This data set lists the maximum shift of a host atom, outward shift of the neighbours and defect formation energy of 10 sulfur vacancies, all calculated with PBE+D3(BJ) in VASP 6.6.1.

| crystal | crystal structure | defect | max. shift of a host atom (Å) | mean outward shift of neighbours (Å) | defect formation energy (eV) |
|---|---|---|---|---|---|
| Sn4Se3S5 | Cm | S vacancy (site 5 of 5), cell of 23 atoms | 0.7 | 0.020 | 1.7 |
| PtSnSe2S2 | P-3m1 | S vacancy, cell of 23 atoms | 1.1 | −0.087 | 1.8 |
| ZrSn3S8 | C2/m | S vacancy (site 1 of 4), cell of 23 atoms | 0.6 | 0.021 | 1.8 |
| Pt2Se3S | Pm | S vacancy, cell of 23 atoms | 0.1 | 0.006 | 2.1 |
| NbSeS | P-3m1 | S vacancy, cell of 23 atoms | 0.4 | 0.181 | 2.9 |
| TiSeS | P-3m1 | S vacancy, cell of 23 atoms | 0.2 | 0.167 | 3.1 |
| WMo3S8 | Pmm2 | S vacancy (site 1 of 4), cell of 23 atoms | 0.0 | −0.026 | 3.3 |
| WSeS | R3m | S vacancy, cell of 35 atoms | 0.1 | −0.031 | 3.5 |
| NbMoSe2S2 | P3m1 | S vacancy (next to 3 Mo), cell of 23 atoms | 0.1 | −0.013 | 3.6 |
| ZrHfSe3S | P3m1 | S vacancy, +0.75% biaxial strain in the (0001) plane, cell of 23 atoms | 0.1 | 0.081 | 4.0 |

The defect formation energies and maximum shifts of a host atom in the table broadly move in opposite directions, so that a crystal with a higher defect formation energy usually has a smaller maximum shift of a host atom. An example that runs the other way is the S vacancy in ZrHfSe3S, whose defect formation energy of 4.0 eV is higher than the 3.3 eV of the S vacancy in WMo3S8, while its maximum shift of a host atom, 0.1 Å, is larger than the 0.0 Å found for the S vacancy in WMo3S8. Of all entries, the S vacancy in PtSnSe2S2 has the largest maximum shift of a host atom, at 1.1 Å, while the S vacancy in WMo3S8 has the smallest maximum shift of a host atom, at 0.0 Å. The mean maximum shift of a host atom is 0.8 Å among the 3 crystals that contain tin and 0.1 Å among the rest.

The defects considered here are neutral, with energies given for atoms exchanged with the pure elements.